# Calculated net spin moment per atom outside the frozen 4f shells, formation energy and volume per atom of crystals that contain terbium

The 11 crystals that contain terbium in the following table are characterised by their net spin moment per atom outside the frozen 4f shells, formation energy and volume per atom, each value being the result of a calculation with PBE+U in VASP.

| crystal | net moment per atom, without frozen 4f (μB) | formation energy (eV/atom) | volume per atom (Å³) |
|---|---|---|---|
| Tb2AlFeO6 (P2_1/c) | 0.00 | -3.31 | 11.1 |
| BaTbCr2O6 (P-1) | 0.00 | -2.84 | 12.0 |
| GdTbP2O8 (I-4m2) | 0.58 | -3.49 | 12.6 |
| TbCrTeO6 (P-31c) | 0.33 | -2.54 | 12.8 |
| TbFeGe2O7 (C2/m) | 0.00 | -2.48 | 12.8 |
| RbTbVO4 (Pbcm) | 0.00 | -2.94 | 14.5 |
| KTbCo2F8 (I422) | 0.50 | -3.14 | 14.7 |
| GdTb2In6Ni9 (P-62m) | 0.41 | -0.30 | 17.6 |
| Cs3TbV2O8 (P2_1/m) | 0.00 | -2.72 | 20.1 |
| Gd4Tb8Co5Bi (Immm) | 1.57 | -0.25 | 25.2 |
| Gd4Tb5Mg5Au4 (P4/mmm) | 1.69 | -0.44 | 26.6 |

A tendency can be seen between the two properties, in that a larger volume per atom usually comes with a higher formation energy. The tendency does not hold everywhere. Compared with TbCrTeO6, KTbCo2F8 has the larger volume per atom (14.7 Å³ against 12.8 Å³) but a formation energy that is lower, -3.14 eV/atom against -2.54 eV/atom. Grouping the crystals shows a mean formation energy of -2.90 eV/atom for the 7 that contain oxygen, set against -1.03 eV/atom for all the others.